Computed mean nearest-neighbour distance, shear modulus and elastic constant C11 for crystals that contain thorium

For 13 crystals that contain thorium, the mean nearest-neighbour distance, shear modulus and elastic constant C11 were calculated with r2SCAN in the unnamed plane-wave code. The values are collected in the following table.

```
crystal	structure	mean nearest-neighbour distance (Å)	shear modulus (GPa)	C11 (GPa)
ThAl4C4	I4/m	2.0652	113	331.02
ThAl8Ni4	I4/mmm	2.5931	91	295.45
ThSn3	Cu3Au type	3.3535	30	99.97
ThNCl	P4/nmm	2.6356	45	183.96
ThPd2Ge2	I4/mmm	2.6516	49	193.23
ThS	rock salt	2.8621	40	301.37
Th2InH4	I4/mcm	2.2384	64	181.09
ThAg2	P6/mmm	2.9653	37	160.62
ThRu2Ge2	I4/mmm	2.6110	78	254.05
ThPb2	P4/nmm	3.2438	16	103.41
ThPb3	Cu3Au type	3.4612	19	78.23
ThLaAg4	P6/mmm	2.9694	24	123.20
ThAl8Pd4	I4/mmm	2.6660	77	264.04
```

Among these crystals, ThAl4C4 has the highest shear modulus, at 113 GPa, and ThPb2 the lowest, at 16 GPa. The table shows a tendency for the shear modulus to be lower in crystals whose mean nearest-neighbour distance is larger. One counterexample is ThRu2Ge2, whose mean nearest-neighbour distance of 2.6110 Å is larger than that of Th2InH4 (2.2384 Å). Its shear modulus of 78 GPa is nevertheless higher than the 64 GPa found for Th2InH4.